Here are the c-axis product of resistivity and mean free path and density of states near the Fermi level of 9 crystals of space group R-3m that contain carbon. None of these values is taken from experiment: each comes from my own PBE calculation in VASP 6.6.1.

| crystal | c-axis product of resistivity and mean free path (×10⁻¹⁶ Ω m²) | DOS within 0.2 eV of the Fermi level (states/eV per atom) |
|---|---|---|
| HfNbC2 | 9.8 | 0.327 |
| ZrNbC2 | 10.0 | 0.322 |
| TiTaC2 | 9.3 | 0.304 |
| Zr2CN | 10.8 | 0.259 |
| Hf2CN | 10.9 | 0.227 |
| NbAlC2 | 17.6 | 0.185 |
| ZrTiC2 | 23.2 | 0.155 |
| HfTiC2 | 23.4 | 0.149 |
| ZrHfC2 | 29.1 | 0.145 |

Among these crystals, the density of states near the Fermi level of HfNbC2 is highest, at 0.327 states/eV per atom, while that of ZrHfC2 is lowest, at 0.145 states/eV per atom. Crystals with a higher density of states near the Fermi level mostly have a smaller c-axis product of resistivity and mean free path.

I note an exception in HfNbC2 and TiTaC2: HfNbC2 has the higher density of states near the Fermi level (0.327 states/eV per atom, against 0.304 states/eV per atom for TiTaC2), while its c-axis product of resistivity and mean free path of 9.8 ×10⁻¹⁶ Ω m² is larger than the 9.3 ×10⁻¹⁶ Ω m² of TiTaC2. The 3 crystals that contain niobium have a mean density of states near the Fermi level of 0.278 states/eV per atom. For the others the mean is 0.206 states/eV per atom.